Calculated band gap and lattice parameter a, crystals of space group Cmmm that contain tellurium

This entry records the band gap and lattice parameter a of 7 crystals of space group Cmmm that contain tellurium. The values came from LDA calculations run in VASP.

```
crystal	band gap (eV)	a (Å)
VCoTe4	0.000	8.4647
MoTe3O12	0.000	7.5262
Sb4TeSO4	0.000	5.3313
SiTeO4	0.154	6.6213
Bi4TeSO4	0.214	5.4850
GeTeO4	0.424	6.7053
SnTeO4	0.643	6.8975
```

The largest lattice parameter a in the table was found for VCoTe4, at 8.4647 Å. The smallest lattice parameter a was that of Sb4TeSO4, at 5.3313 Å. No clear tendency linked the lattice parameter a to the band gap among these crystals.